The table lists 8 palladium-doped crystals. For each one it gives the substitution energy, distance to the site's neighbours and change in volume per atom. All values were calculated with PBEsol in VASP 6.6.1.

| crystal | crystal structure | defect | substitution energy (eV) | mean distance to neighbours (Å) | change in volume (%) |
|---|---|---|---|---|---|
| Fe2CoNi3B6 | Amm2 | Pd-doped, cell of 24 atoms | 1.11 | 2.203 | 2.7 |
| Cu2ZnSnSe4 | I-4 | Pd-doped, cell of 32 atoms | 1.18 | 2.439 | -2.1 |
| NiPtSi | Imm2 | Pd-doped, +3% biaxial strain in the (110) plane, cell of 24 atoms | -0.26 | 2.654 | 1.2 |
| NiAs2 | Pnnm | Pd-doped, cell of 24 atoms | 0.00 | 2.469 | 2.0 |
| HfNi5 | F-43m | Pd-doped, cell of 24 atoms | -0.70 | 2.787 | 1.1 |
| PtRu | R-3m | Pd-doped, +1% biaxial strain in the (0001) plane, cell of 32 atoms | -0.25 | 2.762 | 0.1 |
| AlCu | R-3m | Pd-doped, cell of 32 atoms | -1.28 | 2.693 | 0.3 |
| Cu | fcc | Pd-doped, cell of 27 atoms | -0.44 | 2.562 | 1.4 |

Pd-doped Cu2ZnSnSe4 has the highest substitution energy in the table, at 1.18 eV. Pd-doped AlCu has the lowest, at -1.28 eV. As a rule, the distance to the site's neighbours goes down as the substitution energy goes up. It is a tendency, not a law. Not every crystal fits. Pd-doped PtRu has a higher substitution energy than Pd-doped Cu, -0.25 eV against -0.44 eV. Yet its distance to the site's neighbours is larger, 2.762 Å against 2.562 Å. These are neutral defects. The energies count atoms as coming from, or going to, the pure elements.